Computed band gap and volume per atom for a set of crystals that contain gallium

Here we compare 12 crystals that contain gallium in terms of their band gap and volume per atom. The values were computed with SCAN+rVV10, using VASP 6.6.1. The mean atomic mass column needs no calculation, since it is fixed by the formula of each crystal.

| crystal | band gap (eV) | volume per atom (Å³) | mean atomic mass (u) |
|---|---|---|---|
| GaInTe3 (Cmc2_1) | 0.64 | 32.09 | 113.47 |
| Ga6Mo (Fm-3m) | 0.00 | 16.57 | 73.47 |
| AlGaTlP3 (P3m1) | 0.84 | 22.23 | 65.67 |
| AlGaSe2 (I4/mcm) | 0.25 | 23.34 | 63.66 |
| Al5GaAs6 (P-4m2) | 1.67 | 22.69 | 54.51 |
| GaAgO2 (I-42d) | 0.25 | 13.39 | 52.40 |
| AlGaInP3 (P3m1) | 1.46 | 21.85 | 50.74 |
| GaCuS2 (I-42d) | 1.21 | 18.32 | 49.35 |
| GaBiSO6 (P312) | 2.73 | 11.19 | 45.20 |
| GaN (wurtzite) | 2.24 | 11.35 | 41.87 |
| AlGa2InO6 (Cm) | 2.76 | 10.85 | 37.72 |
| GaBN2 (P-4m2) | 3.57 | 8.34 | 27.14 |

The band gap and the mean atomic mass broadly run against each other: where the band gap is larger, the mean atomic mass is usually lower. One exception is AlGaTlP3: its band gap of 0.84 eV is larger than that of GaAgO2 (0.25 eV), but its mean atomic mass, 65.67 u, is higher than the 52.40 u of GaAgO2. For Al5GaAs6 and GaCuS2, the band gap values are 1.67 eV and 1.21 eV, respectively, so Al5GaAs6 has the larger band gap. Its mean atomic mass of 54.51 u is nevertheless higher than the 49.35 u of GaCuS2, which again goes against the tendency. Of the crystals in the table, GaBN2 has the largest band gap, at 3.57 eV, and Ga6Mo the smallest, at 0.00 eV. Calculations of this kind do not tell us whether all of these crystals can be made, and some of them exist only on paper.